**Mean nearest-neighbour distance and density of crystals that contain lithium**

We report the mean nearest-neighbour distance and density of 6 crystals that contain lithium. The values were obtained from PBEsol calculations in GPAW.

```
crystal	structure	mean nearest-neighbour distance (Å)	density (g/cm³)
LiLu4ScS8	F-43m	2.50	5.21
Li2AlGa2Ge	P1	2.62	3.99
LiMgSn	P6_3/mmc	2.92	3.85
NaLi2AgCl4	R3m	2.64	3.17
Na3Li3ZnGa2	Cm	2.73	2.49
LiGaGe	P6_3mc	2.61	4.80
```

LiMgSn shows the largest mean nearest-neighbour distance, 2.92 Å. At the other end, LiLu4ScS8 has the smallest mean nearest-neighbour distance, 2.50 Å. Crystals with a higher density tend to have a smaller mean nearest-neighbour distance. The tendency does not hold for LiMgSn and NaLi2AgCl4. Although LiMgSn has a higher density, 3.85 g/cm³ compared with 3.17 g/cm³, its mean nearest-neighbour distance of 2.92 Å is larger than the 2.64 Å of NaLi2AgCl4.